**Calculated effective electron mass, minimum direct gap and effective hole mass for single layers**

All 10 single layers in the table were calculated in FLEUR MaX-R8.1 with WC, and the effective electron mass, minimum direct gap and effective hole mass given are the resulting values. The crystal structures were relaxed beforehand with PBE.

```
crystal  electron mass (mₑ)  minimum direct gap (eV)  hole mass (mₑ)
CdF2                  0.562                    3.824           2.882
Ga2SeS                0.186                    2.065           2.852
HfO2                  1.433                    4.952           1.679
SnI2                  0.266                    2.356           1.012
GeI2                  0.231                    2.495           0.884
InCl                  0.339                    2.729           0.679
MoSe2                 0.527                    1.452           0.637
WSe2                  0.335                    1.547           0.438
InI                   0.233                    2.075           0.282
HfSe2                 0.320                    1.433           0.174
```

Broadly speaking, crystals whose minimum direct gap is larger mostly have a larger effective hole mass too. Comparing InCl and Ga2SeS shows an exception. The minimum direct gap is larger for InCl (2.729 eV) than for Ga2SeS (2.065 eV). The effective hole mass, however, is smaller for InCl (0.679 mₑ) than for Ga2SeS (2.852 mₑ).

InI and MoSe2 go against the tendency as well. With 2.075 eV, InI has the larger minimum direct gap (the figure for MoSe2 is 1.452 eV), but at 0.282 mₑ its effective hole mass is smaller than that of MoSe2, 0.637 mₑ. In this set, HfSe2 has the smallest minimum direct gap, at 1.433 eV, and HfO2 the largest minimum direct gap, at 4.952 eV. Taking only the 4 crystals that contain selenium, the mean minimum direct gap is 1.624 eV. For the others it is 3.072 eV. The minimum direct gap of Ga2SeS and of InI is nearly identical, at 2.065 eV and 2.075 eV, yet the effective hole mass is 2.852 mₑ for Ga2SeS and 0.282 mₑ for InI.